The following table holds calculated maximum shift of a host atom and density of states near the Fermi level for 10 gallium vacancies. The calculations used PBEsol and were run in VASP 6.6.1.

| crystal | crystal structure | defect | max. shift of a host atom (Å) | DOS within 0.4 eV of the Fermi level (states/eV per atom) |
|---|---|---|---|---|
| LaGa2 | Cmmm | Ga vacancy, −2.4% biaxial strain in the (11-20) plane, cell of 23 atoms | 0.1 | 0.701 |
| GaSnTe2 | P4/mmm | Ga vacancy, cell of 31 atoms | 0.2 | 0.453 |
| GaInTe2 | R-3m | Ga vacancy, cell of 27 atoms | 0.1 | 0.375 |
| ZnAl2Ga2Pt | R3m | Ga vacancy (4-fold site), cell of 23 atoms | 0.2 | 0.367 |
| AlGaCu | half-Heusler | Ga vacancy, cell of 23 atoms | 0.0 | 0.309 |
| Ga7Pd3 | Im-3m | Ga vacancy (4-fold site), cell of 39 atoms | 0.2 | 0.305 |
| Al3Ga3PN5 | P3m1 | Ga vacancy (site 1 of 3), cell of 35 atoms | 0.4 | 0.223 |
| GaInSbP | R3m | Ga vacancy, cell of 27 atoms | 2.3 | 0.174 |
| GaInAsN | P3m1 | Ga vacancy, cell of 35 atoms | 0.5 | 0.161 |
| Ga3SbAsP | P3m1 | Ga vacancy (next to 3 P and 1 Sb), cell of 23 atoms | 2.1 | 0.146 |

The maximum shift of a host atom ranges from 0.0 Å for the Ga vacancy in AlGaCu to 2.3 Å for the Ga vacancy in GaInSbP. On the whole, a higher density of states near the Fermi level goes with a smaller maximum shift of a host atom.

Compare the Ga vacancy in GaSnTe2 and the Ga vacancy in AlGaCu: the first has the higher density of states near the Fermi level, 0.453 states/eV per atom against 0.309 states/eV per atom, but its maximum shift of a host atom is larger, 0.2 Å against 0.0 Å. Among the crystals, 3 contain phosphorus. Their maximum shifts of a host atom average 1.6 Å, those of the others 0.2 Å.